VASP 6.6.1 calculations with PBE+D3 provided the minimum direct gaps of the 8 crystals that contain zinc in the table. The crystal structures were relaxed beforehand with PBEsol, a different method from the one used for these values. Unlike the other columns, the mean atomic mass is obtained directly from the formula and not from the calculations.

```
crystal     structure  mean atomic mass (u)  minimum direct gap (eV)
Zn3CdTe4           Pm                 102.4                    1.081
Zn2CdTe2Se       P3m1                  96.2                    0.257
MgZn2CdO4        Amm2                  41.4                    0.763
MgZn3O4          Amm2                  35.6                    1.330
KZn2BCl2O3        R32                  33.3                    4.263
MgZnO2           R-3m                  30.4                    2.963
MgZnO2           Amm2                  30.4                    3.043
ZnSiN2           R-3m                  30.4                    2.857
```

In general, the minimum direct gap is smaller where the mean atomic mass is higher. Although KZn2BCl2O3 has a higher mean atomic mass than MgZnO2 (R-3m) (33.3 u and 30.4 u), its minimum direct gap of 4.263 eV is larger than the 2.963 eV of MgZnO2 (R-3m).